Calculated values (r2SCAN, GPAW 26.7.0) of the band gap and ionisation energy are listed for 13 films with (001) faces. Before these calculations, the structures had been relaxed with PBE.

```
crystal      crystal structure                     film  band gap (eV)  ionisation energy (eV)
GeO2(001)             P4_12_12                   11.0 Å           2.56                   8.501
SiO2(001)             P4_12_12                   12.4 Å           4.31                   8.438
NaBr(001)            rock salt                    9.1 Å           5.02                   6.725
HfCdO3(001)               C2/m                    7.1 Å           3.21                   6.445
MgZnS2(001)                  –  10 Å, Zn at the surface           0.75                   5.895
MgS(001)                     –  10 Å, Mg at the surface           3.59                   5.861
AgBr(001)            rock salt                   14.6 Å           1.35                   5.652
Hg(001)                      –   8 Å, Hg at the surface           1.49                   5.434
GeSn(001)                 Pmma          6.3 Å, H-capped           0.83                   5.119
Si(001)                diamond         17.8 Å, H-capped           1.12                   5.006
MgCdS2(001)                  –  10 Å, Cd at the surface           0.75                   4.978
Ge(001)                diamond         14.4 Å, H-capped           0.87                   4.736
SnSe(001)            rock salt                   12.0 Å           0.71                   4.282
```

Of all entries, GeO2(001) has the highest ionisation energy and SnSe(001) the lowest: 8.501 eV and 4.282 eV. Band gap and ionisation energy mostly rise together: a larger band gap usually means a higher ionisation energy.

Si(001) and MgZnS2(001) go against this. Si(001) has the larger band gap (1.12 eV against 0.75 eV), yet its ionisation energy is lower: 5.006 eV against 5.895 eV. Likewise, NaBr(001) has a larger band gap than GeO2(001) (5.02 eV compared with 2.56 eV), whereas its ionisation energy is lower (6.725 eV compared with 8.501 eV). The 3 crystals that contain oxygen have a mean ionisation energy of 7.795 eV, the others one of 5.369 eV.